For 14 crystals of space group P6/mmm, the table gives the volume per atom, minimum optical phonon frequency and maximum zone-centre phonon frequency without LO shift obtained from PET-OMat-S calculations in UPET 0.3.1. Mean atomic masses in the table follow directly from the formulas and are not results of the calculations.

```
crystal   volume per atom (Å³)  min. optical phonon at Γ (cm⁻¹)  max. phonon at Γ, no LO shift (cm⁻¹)  mean atomic mass (u)
Hf4Tl3                    22.8                             39.6                                   210                   190
LaPb2                     32.4                            −47.0                                    86                   184
LaAu2                     24.5                             51.7                                   125                   178
Hf4Zn3                    18.4                             62.0                                   221                   130
HfPt6Si6                  15.7                            −95.2                                   458                   117
Nb                        18.7                           −169.5                                   188                    93
YIn3Si2                   24.2                            −45.7                                   242                    82
NaRu3Si2                  16.2                           −111.4                                   425                    64
CaZrNi10                  13.1                             80.8                                   367                    60
PrNi2Si3                  14.9                            130.8                                   390                    57
WTeO6                     15.3                           −101.1                                  1000                    51
Al2Mo                     15.2                            −80.2                                   408                    50
WSeO6                     14.3                           −167.3                                  1029                    45
WSO6                      13.2                           −556.1                                  1080                    39
```

Of all entries, WSO6 shows the highest maximum zone-centre phonon frequency without LO shift and LaPb2 the lowest, with 1080 cm⁻¹ and 86 cm⁻¹ respectively. The maximum zone-centre phonon frequency without LO shift and the mean atomic mass tend to move in opposite directions: crystals with a higher maximum zone-centre phonon frequency without LO shift mostly show a lower mean atomic mass. With a maximum zone-centre phonon frequency without LO shift of 458 cm⁻¹, HfPt6Si6 exceeds CaZrNi10 (367 cm⁻¹) in this respect, yet the mean atomic mass of HfPt6Si6, 117 u, is higher than that of CaZrNi10, 60 u. For reading the table: a negative phonon frequency represents an imaginary one. The presence of such a frequency means the structure is not stable in this form.